The band gap, effective hole mass and effective electron mass of 13 crystals that contain indium were calculated with vdW-DF-cx by means of SIESTA. The values are reported in the table below. The crystal structures had been relaxed beforehand with PBEsol. No calculation enters the mean atomic mass, which is fixed by the formula of each crystal.

```
crystal,band gap (eV),hole mass (mₑ),mean atomic mass (u),electron mass (mₑ)
AlIn4As3P2 (I-4m2),0.50,0.096,77.30,0.040
AlIn4P5 (R3m),1.07,0.192,64.11,0.087
Al4GaIn7N12 (P3m1),0.60,0.242,47.89,0.092
AlGa2In3P6 (P31m),1.08,0.243,58.06,0.144
AlGa2In3N6 (P31m),0.66,0.274,49.58,0.101
Sc3In2N5 (R-3m),1.18,0.410,43.45,0.590
ScInN2 (R-3m),1.00,0.413,46.95,0.402
InAlN2 (P3m1),1.09,0.423,42.45,0.159
YSc4InN6 (Cm),0.47,0.474,38.97,0.296
Sc4AlInN6 (Cm),0.80,0.550,33.81,0.393
Y4AlGaIn4N10 (P2/m),1.35,0.648,52.58,0.166
Sc4InBN6 (Cm),1.22,0.651,32.46,0.636
Sc2Al2InN5 (R3m),1.23,0.751,32.87,0.575
```

Among the crystals listed, Sc2Al2InN5 has the largest effective hole mass, at 0.751 mₑ, whereas the smallest effective hole mass, 0.096 mₑ, belongs to AlIn4As3P2. The effective hole mass tends to be smaller where the mean atomic mass is higher.

An exception is provided by Y4AlGaIn4N10 and Sc3In2N5. The mean atomic mass is higher for Y4AlGaIn4N10, at 52.58 u compared with 43.45 u, yet the effective hole mass of Y4AlGaIn4N10 is larger, at 0.648 mₑ compared with 0.410 mₑ. When the 3 crystals that contain phosphorus are taken separately, their effective hole masses average 0.177 mₑ. The other crystals average 0.484 mₑ.